Here we consider 6 crystals of space group Immm and report their mean nearest-neighbour distance, maximum zone-centre phonon frequency without LO shift and minimum optical phonon frequency, which were calculated at the MACE-MPA-0 level with MACE 0.3.16. The mean atomic mass is not a result of the calculations but follows directly from the chemical formula.

\begin{tabular}{lrrrr}
\hline
crystal & mean nearest-neighbour distance (Å) & max. phonon at Γ, no LO shift (cm⁻¹) & min. optical phonon at Γ (cm⁻¹) & mean atomic mass (u) \\
\hline
TaAl2N3O & 1.87 & 955 & -343.52 & 41.85 \\
LuBi2N3 & 2.41 & 416 & -230.59 & 105.83 \\
Ge5SeS4 & 2.72 & 237 & -93.57 & 57.04 \\
Ir3WO8 & 2.00 & 659 & 97.92 & 74.04 \\
PtRu2 & 2.68 & 178 & 114.27 & 132.41 \\
Co2Ni2Cu & 2.48 & 252 & 117.31 & 59.76 \\
\hline
\end{tabular}

- The largest mean nearest-neighbour distance in the table belongs to Ge5SeS4 (2.72 Å), and the smallest to TaAl2N3O (1.87 Å).
- A larger mean nearest-neighbour distance generally goes along with a lower maximum zone-centre phonon frequency without LO shift in this set.
- Among the departures from this tendency is Ge5SeS4. Its mean nearest-neighbour distance of 2.72 Å exceeds the 2.68 Å of PtRu2, whereas its maximum zone-centre phonon frequency without LO shift (237 cm⁻¹) is higher than the 178 cm⁻¹ found for PtRu2.

A negative entry in this table of phonon frequencies should be read as an imaginary frequency. Such a frequency indicates that the structure is not stable in this form.